# Data set of films with (11-20) faces: density of states near the Fermi level and work function

The density of states near the Fermi level and work function listed here for 8 films with (11-20) faces are calculated values. We obtained them with LDA in VASP. Before these calculations, all structures had been relaxed with PBEsol.

```
crystal,crystal structure,film,DOS within 0.2 eV of the Fermi level (states/eV per atom),work function (eV)
NiCu(11-20),WC type,6.2 Å,1.24,4.9
InBiSbAs(11-20),R3m,8.2 Å,0.38,4.3
MoP(11-20),WC type,9.6 Å,0.90,4.8
Si2GeC(11-20),R3m,8.5 Å,0.20,4.7
Re3N(11-20),P-6m2,5.6 Å,0.65,4.9
Ba2N(11-20),R-3m,3.9 Å,0.46,2.0
CoPt(11-20),WC type,8.0 Å,1.46,5.4
CoPdO2(11-20),R-3m,4.2 Å,0.93,5.1
```

As a rule, the work function is larger where the density of states near the Fermi level is higher. This is a tendency, not a strict law. Ba2N(11-20) and Si2GeC(11-20) are an example where the tendency fails: the density of states near the Fermi level of Ba2N(11-20) is higher (0.46 states/eV per atom against 0.20 states/eV per atom), and still its work function, 2.0 eV, is smaller than the 4.7 eV found for Si2GeC(11-20). Of the crystals listed, CoPt(11-20) has the highest density of states near the Fermi level (1.46 states/eV per atom) and Si2GeC(11-20) the lowest (0.20 states/eV per atom).